The table reports Fermi velocity and density of states near the Fermi level for 9 crystals that contain nitrogen. These values were not measured but calculated, with PBEsol in Elk 10.4.9. The geometries used here had been obtained beforehand by relaxation with LDA. It should be kept in mind that the mean atomic mass follows from the formula and is not a calculated result.

\begin{tabular}{lrrrr}
\hline
crystal & structure & mean Fermi velocity (×10⁵ m/s) & DOS within 0.2 eV of the Fermi level (states/eV per atom) & mean atomic mass (u) \\
\hline
TaN & zinc blende & 4.069 & 0.593 & 97.5 \\
HfN & rock salt & 11.211 & 0.294 & 96.2 \\
NbN & rock salt & 9.164 & 0.423 & 53.5 \\
NbN & zinc blende & 3.934 & 0.642 & 53.5 \\
ZrN & zinc blende & 6.681 & 0.347 & 52.6 \\
ZrN & rock salt & 10.560 & 0.323 & 52.6 \\
CrN & rock salt & 3.172 & 0.901 & 33.0 \\
VN & zinc blende & 2.537 & 0.949 & 32.5 \\
TiN & rock salt & 7.523 & 0.390 & 30.9 \\
\hline
\end{tabular}

The density of states near the Fermi level is highest for VN (0.949 states/eV per atom) and lowest for HfN (0.294 states/eV per atom). An inverse relation between density of states near the Fermi level and Fermi velocity is seen: the crystals with a higher density of states near the Fermi level mostly show a lower Fermi velocity. One deviation is seen for NbN (rock salt) compared with ZrN (zinc blende): the density of states near the Fermi level is higher for NbN (rock salt) (0.423 states/eV per atom) than for ZrN (zinc blende) (0.347 states/eV per atom), whereas the Fermi velocity of NbN (rock salt) (9.164 ×10⁵ m/s) is higher than that of ZrN (zinc blende) (6.681 ×10⁵ m/s).